Table 1 gives calculated values of maximum shift of a host atom and outward shift of the neighbours for 14 zinc vacancies in crystals that contain oxygen. The calculations used PBE and were run in VASP.

```json
[
  {"crystal": "ZnSiO3", "crystal structure": "R32", "defect": "Zn vacancy, cell of 39 atoms", "max. shift of a host atom (Å)": 0.375, "mean outward shift of neighbours (Å)": 0.061},
  {"crystal": "Mg3Zn4O7", "crystal structure": "R3m", "defect": "Zn vacancy (site 2 of 4), cell of 41 atoms", "max. shift of a host atom (Å)": 0.256, "mean outward shift of neighbours (Å)": 0.255},
  {"crystal": "HfZn2O4", "crystal structure": "spinel", "defect": "Zn vacancy, cell of 27 atoms", "max. shift of a host atom (Å)": 0.295, "mean outward shift of neighbours (Å)": 0.201},
  {"crystal": "MgZn4CdO6", "crystal structure": "P3m1", "defect": "Zn vacancy (site 2 of 4), cell of 35 atoms", "max. shift of a host atom (Å)": 0.397, "mean outward shift of neighbours (Å)": 0.359},
  {"crystal": "ZnBe3O4", "crystal structure": "Amm2", "defect": "Zn vacancy, cell of 31 atoms", "max. shift of a host atom (Å)": 0.222, "mean outward shift of neighbours (Å)": -0.007},
  {"crystal": "ZnGa2O4", "crystal structure": "spinel", "defect": "Zn vacancy, cell of 27 atoms", "max. shift of a host atom (Å)": 0.126, "mean outward shift of neighbours (Å)": 0.121},
  {"crystal": "Mg2Zn3O5", "crystal structure": "R3m", "defect": "Zn vacancy (site 1 of 3), cell of 29 atoms", "max. shift of a host atom (Å)": 0.267, "mean outward shift of neighbours (Å)": 0.245},
  {"crystal": "Zn5CdO6", "crystal structure": "P3m1", "defect": "Zn vacancy (site 2 of 5), cell of 35 atoms", "max. shift of a host atom (Å)": 0.297, "mean outward shift of neighbours (Å)": 0.289},
  {"crystal": "MgZnO2", "crystal structure": "P3m1", "defect": "Zn vacancy (site 3 of 3), cell of 35 atoms", "max. shift of a host atom (Å)": 0.327, "mean outward shift of neighbours (Å)": 0.321},
  {"crystal": "ZnIn2O4", "crystal structure": "spinel", "defect": "Zn vacancy, cell of 27 atoms", "max. shift of a host atom (Å)": 0.184, "mean outward shift of neighbours (Å)": 0.184},
  {"crystal": "Zn2Ni3O8", "crystal structure": "P6_3mc", "defect": "Zn vacancy (4-fold site), cell of 25 atoms", "max. shift of a host atom (Å)": 0.046, "mean outward shift of neighbours (Å)": 0.019},
  {"crystal": "ZnAu2SiO4", "crystal structure": "P-3m1", "defect": "Zn vacancy, cell of 31 atoms", "max. shift of a host atom (Å)": 0.114, "mean outward shift of neighbours (Å)": -0.006},
  {"crystal": "MgZn4O5", "crystal structure": "Cm", "defect": "Zn vacancy (site 4 of 4), cell of 29 atoms", "max. shift of a host atom (Å)": 0.245, "mean outward shift of neighbours (Å)": 0.224},
  {"crystal": "ZnAl2O4", "crystal structure": "spinel", "defect": "Zn vacancy, cell of 27 atoms", "max. shift of a host atom (Å)": 0.100, "mean outward shift of neighbours (Å)": 0.095}
]
```

Where the maximum shift of a host atom is larger, the outward shift of the neighbours is usually larger as well. One exception concerns the Zn vacancy in ZnSiO3 and the Zn vacancy in Mg3Zn4O7. Of the two, the Zn vacancy in ZnSiO3 has the larger maximum shift of a host atom, at 0.375 Å compared with 0.256 Å. Its outward shift of the neighbours of 0.061 Å is nevertheless smaller than the 0.255 Å found for the Zn vacancy in Mg3Zn4O7. Across the table, the outward shift of the neighbours is largest for the Zn vacancy in MgZn4CdO6 and smallest for the Zn vacancy in ZnBe3O4. The two values are 0.359 Å and -0.007 Å.